### Maximum zone-centre phonon frequencies without LO shift computed for a set of crystals of three elements

The values of maximum zone-centre phonon frequencies without LO shift shown here for 16 crystals of three elements were obtained from calculations with PET-OMAD-S, run in UPET. The mean atomic mass is not a result of the calculations, but follows directly from the chemical formula.

```
crystal           max. phonon at Γ, no LO shift (cm⁻¹)  mean atomic mass (u)
ReW3O12 (Amm2)                                 1005.08                  58.1
WSiC2 (Pm)                                      874.07                  59.0
ZrSiC2 (R3m)                                    755.96                  35.8
Mg2ZnO3 (P-3m1)                                 607.78                  27.0
K2HCl (R-3m)                                    567.55                  28.7
LiAu2P2 (I4/mmm)                                501.22                  92.6
WMoS6 (Cmmm)                                    498.87                  59.0
In5P3N2 (Imm2)                                  489.99                  69.5
Cu3AsP (P-6m2)                                  425.57                  59.3
Zr2SiGe (Pmmm)                                  326.48                  70.8
VPdGe (P4/nmm)                                  291.78                  76.7
ScGa2Mo (Pmm2)                                  291.31                  70.1
ZnNiCu2 (P4/mmm)                                258.66                  62.8
HgZnTe2 (R3m)                                   173.89                 130.3
CdHg2Te3 (Cm)                                   150.42                 149.4
BaLaBi (Imm2)                                   101.18                 161.7
```

As a rule, though not without exceptions, the mean atomic mass is lower for crystals whose maximum zone-centre phonon frequency without LO shift is higher. The comparison of LiAu2P2 with ZnNiCu2 runs against the tendency: the maximum zone-centre phonon frequency without LO shift of LiAu2P2 is higher (501.22 cm⁻¹ against 258.66 cm⁻¹), whereas its mean atomic mass is higher (92.6 u against 62.8 u). Of the crystals in the table, 3 contain tungsten. Their mean maximum zone-centre phonon frequency without LO shift is 792.67 cm⁻¹, against 380.14 cm⁻¹ for the others. Among these crystals, ReW3O12 has the highest maximum zone-centre phonon frequency without LO shift, 1005.08 cm⁻¹, and BaLaBi has the lowest, 101.18 cm⁻¹.